### Computed lattice parameter c, density, formation energy and volume per atom for crystals of space group P6_3/mcm that contain bismuth

Listed below are the lattice parameter c, density, formation energy and volume per atom of 6 crystals of space group P6_3/mcm that contain bismuth. All values are calculated, with PBEsol as the method and VASP as the program.

```
crystal  c (Å)  density (g/cm³)  formation energy (eV/atom)  volume per atom (Å³)
Ba5Bi3    7.78            6.259                       -0.91                  43.6
Sr5Bi3    7.41            5.931                       -0.92                  37.3
La5Bi3    6.63            8.330                       -0.86                  32.9
Ca5Bi3    6.96            5.452                       -0.90                  31.5
Zr5Bi4    6.03           10.289                       -0.41                  23.2
Y5Bi3     6.31            7.948                       -0.81                  28.0
```

In general, the larger the lattice parameter c, the larger the volume per atom, with some exceptions. Ca5Bi3 and La5Bi3 form an exception: the larger lattice parameter c belongs to Ca5Bi3 (6.96 Å, compared with 6.63 Å), whereas its volume per atom (31.5 Å³) is smaller than that of La5Bi3 (32.9 Å³). The largest lattice parameter c in the table belongs to Ba5Bi3 (7.78 Å), the smallest to Zr5Bi4 (6.03 Å).